In this exercise we look at 20 crystals that contain zinc. Their minimum direct gaps were calculated with LDA, using GPAW with local orbitals, and are listed in the table. The crystal structures were relaxed beforehand with r2SCAN, a different method from the one used for these values. Only the formula is needed for the mean atomic mass, so it does not depend on the calculations.

| crystal | structure | minimum direct gap (eV) | mean atomic mass (u) |
|---|---|---|---|
| MgZnS2 | Cm | 2.535 | 38 |
| ZnCdTe2 | Cm | 0.655 | 108 |
| Zn3CdSeS3 | R3m | 1.280 | 60 |
| ZnCd5SeS5 | Cm | 0.800 | 72 |
| ZnSe | wurtzite | 1.125 | 72 |
| ZnCdSe2 | Cm | 0.597 | 84 |
| MgZnSe2 | Cm | 1.703 | 62 |
| ZnCdGe2P4 | I-4 | 0.887 | 56 |
| ZnCdTeSe | Pmm2 | 0.346 | 96 |
| Zn2SeS | P-4m2 | 1.420 | 60 |
| Mg3Zn2Cd3S8 | C2/m | 0.808 | 50 |
| CdZnS2 | Cm | 1.248 | 60 |
| MgZnTe2 | Cm | 1.517 | 86 |
| MgZnO2 | Cm | 2.012 | 30 |
| ZnSe | zinc blende | 1.098 | 72 |
| Zn3HgSeS3 | R3m | 0.844 | 71 |
| ZnCd2Se2S | Cm | 0.555 | 80 |
| Mg3Zn2Pb3S8 | C2/m | 1.310 | 68 |
| MgZn3SeS3 | R3m | 1.838 | 49 |
| Zn3BeSeS3 | R3m | 2.225 | 48 |

At the top of the range of minimum direct gap is MgZnS2 with 2.535 eV. At the bottom is ZnCdTeSe with 0.346 eV. On the whole, the mean atomic mass is lower where the minimum direct gap is larger. The tendency does not hold for MgZnTe2 and Mg3Zn2Cd3S8: MgZnTe2 has the larger minimum direct gap, 1.517 eV against 0.808 eV, but a higher mean atomic mass, 86 u against 50 u. For MgZnO2 2.012 eV, MgZnS2 2.535 eV, MgZnSe2 1.703 eV, MgZnTe2 1.517 eV, where a single element moves down its group, the minimum direct gap shows no steady trend.